Consider the 9 crystals that contain magnesium in the table below, whose density and mean nearest-neighbour distance have been obtained from MACE-MPA-0 calculations run in MACE.

```
crystal,structure,density (g/cm³),mean nearest-neighbour distance (Å)
Mg7Ta,Fm-3m,3.46,3.099
Mg2TeSe,I-42d,3.49,2.657
Mg5CdO6,C2/m,4.40,2.109
MgSnO2,R3m,4.67,2.088
Mg5HgO6,Cmmm,5.40,2.124
MgZn3CoO5,Imm2,5.91,2.149
MgZnRh4O8,F-43m,6.44,2.043
Mg2Pt,P6_222,7.05,2.744
MgCdCu4,I-4m2,7.36,2.638
```

Of all the crystals in the table, Mg7Ta has the largest mean nearest-neighbour distance, 3.099 Å, and MgZnRh4O8 the smallest, 2.043 Å. The mean nearest-neighbour distance does not follow the density in any obvious way here.